**Surface energy and mean nearest-neighbour distance of films that contain sulfur**

For 12 films that contain sulfur, the table gives the surface energy and mean nearest-neighbour distance. These values come from calculations with MACE-MPA-0+D3(BJ), carried out in MACE.

```json
[
  {"crystal": "LaSO(110)", "crystal structure": "Cmce", "film": "10.7 Å", "surface energy (J/m²)": 1.2, "mean nearest-neighbour distance (Å)": 2.22},
  {"crystal": "LaCuSO(100)", "crystal structure": "P4/nmm", "film": "8.0 Å", "surface energy (J/m²)": 1.1, "mean nearest-neighbour distance (Å)": 2.27},
  {"crystal": "MgS(10-10)", "crystal structure": "P6_3mc", "film": "10.5 Å", "surface energy (J/m²)": 1.1, "mean nearest-neighbour distance (Å)": 2.37},
  {"crystal": "ZnS(110)", "crystal structure": "zinc blende", "film": "5.8 Å", "surface energy (J/m²)": 0.7, "mean nearest-neighbour distance (Å)": 2.29},
  {"crystal": "SrSO3(010)", "crystal structure": "P2_1/m", "film": "10.5 Å", "surface energy (J/m²)": 0.7, "mean nearest-neighbour distance (Å)": 1.74},
  {"crystal": "InCuSeS(010)", "crystal structure": "Cc", "film": "8.1 Å", "surface energy (J/m²)": 0.6, "mean nearest-neighbour distance (Å)": 2.35},
  {"crystal": "CdPbSeS(11-20)", "crystal structure": "R3m", "film": "6.1 Å", "surface energy (J/m²)": 0.6, "mean nearest-neighbour distance (Å)": 2.62},
  {"crystal": "ZnHgSeS(11-20)", "crystal structure": "R3m", "film": "6.1 Å", "surface energy (J/m²)": 0.5, "mean nearest-neighbour distance (Å)": 2.39},
  {"crystal": "PbSbS2Br(100)", "crystal structure": "C2/m", "film": "20.5 Å", "surface energy (J/m²)": 0.4, "mean nearest-neighbour distance (Å)": 2.69},
  {"crystal": "Cd4Te2SeS(010)", "crystal structure": "Cm", "film": "11.0 Å", "surface energy (J/m²)": 0.3, "mean nearest-neighbour distance (Å)": 2.62},
  {"crystal": "Hg5SeS4(100)", "crystal structure": "I-4m2", "film": "8.4 Å", "surface energy (J/m²)": 0.3, "mean nearest-neighbour distance (Å)": 2.53},
  {"crystal": "ZnHg2SeS2(11-20)", "crystal structure": "P3m1", "film": "4.2 Å", "surface energy (J/m²)": 0.3, "mean nearest-neighbour distance (Å)": 2.42}
]
```

No crystal in the table exceeds PbSbS2Br(100) in mean nearest-neighbour distance, which reaches 2.69 Å there, and none falls below SrSO3(010), at 1.74 Å. On the whole, crystals with a higher surface energy have a smaller mean nearest-neighbour distance, though there are exceptions. The tendency does not always hold. For CdPbSeS(11-20) the surface energy is 0.6 J/m², for ZnHg2SeS2(11-20) it is 0.3 J/m². The mean nearest-neighbour distance of CdPbSeS(11-20) is 2.62 Å, which is larger than the 2.42 Å of ZnHg2SeS2(11-20).